**Volume per atom, formation energy and net spin moment per atom of crystals that contain germanium**

The following table gives the volume per atom, formation energy and net spin moment per atom for 9 crystals that contain germanium. The values are results of PBE+U calculations run in VASP 6.6.1.

```
crystal,volume per atom (Å³),formation energy (eV/atom),net moment per atom (μB)
RbFeGe3O8 (C2),17.60,-2.06,0.00
FeCoGeO4 (Pnma),11.74,-1.76,0.00
CsNiGeO4 (P6_3),18.07,-1.65,0.00
Ni2Ge2O7 (C2/m),11.79,-1.47,0.18
MnAg2GeO5 (P4/nmm),13.46,-1.28,0.33
Gd3PtGe2 (Pnma),24.42,-0.93,3.70
EuPt2Ge (Pnma),19.93,-0.78,1.75
Ba2Ca2GdGe9 (R3m),24.33,-0.36,0.52
Gd2Ge6Sn (C2/m),22.79,-0.28,0.00
```

The largest volume per atom in the table belongs to Gd3PtGe2 (24.42 Å³), whereas the smallest volume per atom is found for FeCoGeO4 (11.74 Å³). The formation energy and the volume per atom show a broad tendency to go together. Crystals with a higher formation energy mostly also have a larger volume per atom. A counterexample is provided by Ni2Ge2O7 and RbFeGe3O8. The former has the higher formation energy, -1.47 eV/atom as opposed to -2.06 eV/atom, but the smaller volume per atom, 11.79 Å³ as opposed to 17.60 Å³. For the rest of the table the mean volume per atom is 15.43 Å³, whereas for the 3 crystals that contain gadolinium it is 23.85 Å³.